**Calculated density of states near the Fermi level and surface energy of films with (100) faces**

For 14 films with (100) faces, the density of states near the Fermi level and surface energy were calculated with PBEsol using GPAW. The results are given in the table below.

```
crystal        crystal structure    film  DOS within 0.2 eV of the Fermi level (states/eV per atom)  surface energy (J/m²)
Hf6CN5(100)                 C2/m   6.8 Å                                                        0.2                   1.58
CaNi2P2(100)              I4/mmm   3.9 Å                                                        0.3                   1.26
LiZrSiAs(100)             P4/nmm   7.3 Å                                                        0.5                   1.82
ZrPtGe2(100)              Pmn2_1   6.1 Å                                                        0.5                   1.34
WSiGe(100)                  C2/m   4.1 Å                                                        0.5                   2.04
CoNiSiGe(100)               P2_1  13.5 Å                                                        0.5                   1.11
TiTaSi4(100)                C2/m  20.4 Å                                                        0.5                   1.71
MoGe2(100)                  Pnma   9.5 Å                                                        0.6                   2.05
YNi2Si2(100)              I4/mmm   5.9 Å                                                        0.6                   2.02
HfMoN2(100)                 Pnnm  10.1 Å                                                        0.6                   2.34
HfVSi(100)                P4/nmm   9.1 Å                                                        0.9                   2.83
YCo2Ge2(100)              I4/mmm   5.9 Å                                                        0.9                   2.06
TiMnSi2(100)              Pmn2_1   3.8 Å                                                        1.0                   2.05
AlCoAg(100)                 I4mm   7.2 Å                                                        1.0                   2.12
```

The surface energy ranged from 1.11 J/m² for CoNiSiGe(100) to 2.83 J/m² for HfVSi(100). In most cases, a higher density of states near the Fermi level was accompanied by a higher surface energy. An exception was TiMnSi2(100), whose density of states near the Fermi level of 1.0 states/eV per atom exceeded the 0.6 states/eV per atom of HfMoN2(100), while its surface energy of 2.05 J/m² was lower than the 2.34 J/m² of HfMoN2(100). A mean surface energy of 1.46 J/m² was found for the 3 crystals that contain nickel, against 1.99 J/m² for the others.